Calculated with MACE-MPA-0 in MACE 0.3.16, the elastic constant C33, density, volume per atom and elastic constant C44 of 17 crystals that contain oxygen are collected in the table below.

```
crystal        structure  C33 (GPa)  density (g/cm³)  volume per atom (Å³)  C44 (GPa)
KGdSn2O6          P4/mmm      305.1            6.503                13.528         75
AlFe2BiO6             R3      227.9            6.410                11.493         55
EuSnSO2           P4/mmm      102.3            6.461                17.206         31
Na2TiMoO6         P4/mmm      304.9            3.966                11.965         70
LaMgNO            P4/mmm      193.9            5.336                15.033         57
YAl2BiO6           P-3m1      275.1            5.903                12.599        119
YScBi2O6              R3      140.2            7.069                15.217         49
LaLuSc2O6          P-3m1      202.6            5.850                14.187         80
Lu2YSc3O9           P3m1      193.4            6.526                12.175         88
Gd4BiSbO4         P4/mmm       98.1            8.183                20.775         27
LiAsO3              R-3c       41.1            3.686                11.700         12
GaFeSb2O6             R3      104.2            5.716                13.512          2
Ba4TaNbAl2O12     I4/mmm      191.0            6.623                13.403        111
ScAsO4          I4_1/amd      328.4            4.200                12.116         68
BaEuTi2O6         P4/mmm      306.1            6.300                12.679         91
Li2Mg2Pb2O5        P-3m1      201.1            6.839                12.292         49
LaScB2O6             R-3      154.4            4.155                12.047         42
```

Where the elastic constant C33 is higher, the elastic constant C44 is usually higher too. The tendency does not hold for ScAsO4 and Ba4TaNbAl2O12. Of the two, ScAsO4 has the higher elastic constant C33 (328.4 GPa against 191.0 GPa), while its elastic constant C44 is lower: 68 GPa against 111 GPa. Averaged over the 3 crystals that contain aluminium, the elastic constant C44 comes to 95 GPa. For the others the mean is 53 GPa. Although the elastic constant C33 of LaMgNO (193.9 GPa) is close to that of Ba4TaNbAl2O12 (191.0 GPa), the elastic constants C44 are clearly apart, 57 GPa and 111 GPa. At 119 GPa, the elastic constant C44 of YAl2BiO6 is the highest in the set. That of GaFeSb2O6, 2 GPa, is the lowest.